Calculations with PBE in VASP 6.6.1 give the volume per atom and density of 10 crystals of the WC type. The table collects the results. The mean atomic mass is not a result of the calculations. It follows directly from the formula.

| crystal | volume per atom (Å³) | density (g/cm³) | mean atomic mass (u) |
|---|---|---|---|
| TbW | 21.1 | 13.51 | 171 |
| BiSb | 40.8 | 6.73 | 165 |
| TlRu | 18.5 | 13.69 | 153 |
| BiAs | 25.7 | 9.17 | 142 |
| NbAs | 17.8 | 7.85 | 84 |
| YN | 14.9 | 5.74 | 51 |
| ZrH | 12.4 | 6.17 | 46 |
| NaCu | 17.8 | 4.04 | 43 |
| NaSc | 28.1 | 2.00 | 34 |
| CaBe | 25.5 | 1.60 | 25 |

Among these crystals, the density of TlRu is highest, namely 13.69 g/cm³. That of CaBe is lowest, namely 1.60 g/cm³. The density and the mean atomic mass tend to rise together. Where the density is higher, the mean atomic mass is mostly higher too. Not every pair follows this. BiAs has a density of 9.17 g/cm³, and BiSb one of 6.73 g/cm³. The mean atomic mass of BiAs is lower, however, at 142 u compared with 165 u. Density depends on two quantities: mean atomic mass and volume per atom. BiSb has the heavier atoms. However, they take up more room (40.8 Å³ against 25.7 Å³). This is why BiSb is less dense than BiAs.